The table lists 17 crystals of space group P3m1 with their minimum optical phonon frequency, density and transverse speed of sound. All values were calculated with PBEsol in GPAW 26.7.0.

```
crystal     min. optical phonon at Γ (cm⁻¹)  density (g/cm³)  transverse speed of sound (km/s)
ScInO3                                  135            5.929                             2.649
MgSnN2                                  126            5.071                             3.363
AlNiCu                                  111            6.820                             2.918
Ga2CS                                    97            4.686                             3.420
ZnSnN2                                   90            6.550                             3.039
TaMo2SiC4                                80            7.572                             2.781
LiAlS2                                   79            2.066                             2.899
Si2Ge2SnC                                64            4.722                             3.473
GeSn2Te2S                                55            6.169                             2.117
AlGa2As3                                 54            4.706                             2.949
GeSnSeS                                  53            5.277                             1.688
AlGa2Sb2As                               41            4.997                             2.491
Ga2BiAs                                  31            6.477                             2.002
Zn2CdHgS4                                29            5.391                             2.056
Zn2HgTeSe2                               27            6.507                             1.794
Zn3Cd3Se5S                               25            5.414                             1.934
MgCdHgSe3                                25            5.735                             1.602
```

Compare AlNiCu and AlGa2As3. The transverse speed of sound is nearly equal, 2.918 km/s against 2.949 km/s, but the minimum optical phonon frequency is not: 111 cm⁻¹ for AlNiCu, 54 cm⁻¹ for AlGa2As3. Crystals with a higher transverse speed of sound tend to have a higher minimum optical phonon frequency as well. The rule is not strict. Compare Si2Ge2SnC and ScInO3. Si2Ge2SnC has the higher transverse speed of sound, 3.473 km/s against 2.649 km/s. But its minimum optical phonon frequency, 64 cm⁻¹, is lower than the 135 cm⁻¹ of ScInO3. Split the table in two. The 3 crystals that contain cadmium have a mean minimum optical phonon frequency of 26 cm⁻¹. The others have a mean of 74 cm⁻¹. Bear in mind that some of these crystals exist only on paper. Calculations of this kind cannot show which ones can be made.